**Densities of states near the Fermi level of crystals of two elements**

For 18 crystals of two elements, the table gives the densities of states near the Fermi level as calculated with LDA. The calculations were run in Elk. The structures used here come from an earlier relaxation with PBE+D3(BJ), not with the method used for these values. The mean atomic mass in the table is not a result of the calculations. It follows directly from the formula.

\begin{tabular}{lrrr}
\hline
crystal & structure & mean atomic mass (u) & DOS within 0.2 eV of the Fermi level (states/eV per atom) \\
\hline
InSe & NiAs type & 96.9 & 0.32 \\
NbSe2 & CdI2 type & 83.6 & 0.55 \\
TaSe2 & P6\_3/mmc & 113.0 & 0.84 \\
CuCl2 & fluorite & 44.8 & 1.50 \\
NiTe2 & CdI2 type & 104.6 & 0.54 \\
BiTe & NiAs type & 168.3 & 0.60 \\
RuSe2 & P6\_3/mmc & 86.3 & 1.02 \\
TaS2 & P6\_3/mmc & 81.7 & 0.76 \\
MoCl & R-3m & 65.7 & 1.02 \\
GaSe & zinc blende & 74.3 & 0.75 \\
Ba3C & P6\_3/mcm & 106.0 & 0.91 \\
SnO & P4/nmm & 67.4 & 0.03 \\
TaTe2 & C2/m & 145.4 & 0.36 \\
Ca2O & R-3m & 32.1 & 0.53 \\
ZnSe & rock salt & 72.2 & 0.31 \\
RuSe2 & CdI2 type & 86.3 & 1.24 \\
BP & Fmm2 & 20.9 & 0.04 \\
HfTe2 & P6\_3mc & 144.6 & 0.32 \\
\hline
\end{tabular}

CuCl2 has the highest density of states near the Fermi level in the table, 1.50 states/eV per atom, and SnO the lowest, 0.03 states/eV per atom. In this table, the density of states near the Fermi level and the mean atomic mass are not related in any clear way. Compare NiTe2 and Ca2O. Their densities of states near the Fermi level are 0.54 states/eV per atom and 0.53 states/eV per atom, nearly equal, but their mean atomic masses are 104.6 u and 32.1 u.